The table lists the maximum atomic spin moments of 11 crystals of three elements, calculated with LDA in Quantum ESPRESSO 7.5. A prior PBE relaxation fixes the structures used here. We take the mean atomic mass from the formula. It is not a calculation result.

\begin{tabular}{lrrr}
\hline
crystal & structure & max. spin moment of an atom (μB) & mean atomic mass (u) \\
\hline
BiFeO3 & R3c & 3.3 & 63 \\
Mn2CoNi & Pmm2 & 0.1 & 57 \\
CrMoC2 & P4/mmm & 1.4 & 43 \\
FeNi3B2 & Fmm2 & 1.6 & 42 \\
YFeO3 & R3c & 2.5 & 39 \\
Mg2Mn2N & P4/mmm & 3.0 & 34 \\
MnCoB2 & Amm2 & 1.1 & 34 \\
CrMoB4 & P6/mmm & 1.4 & 32 \\
Co2SiO4 & spinel & 2.5 & 30 \\
TiVO4 & I-4m2 & 0.7 & 27 \\
Li8CoO6 & P6\_3cm & 2.8 & 14 \\
\hline
\end{tabular}

BiFeO3 has the largest maximum atomic spin moment in the table, at 3.3 μB, and Mn2CoNi the smallest, at 0.1 μB. The table shows no clear relation between the mean atomic mass and the maximum atomic spin moment. The mean maximum atomic spin moment is 2.4 μB over the 5 crystals that contain oxygen and 1.4 μB over the others.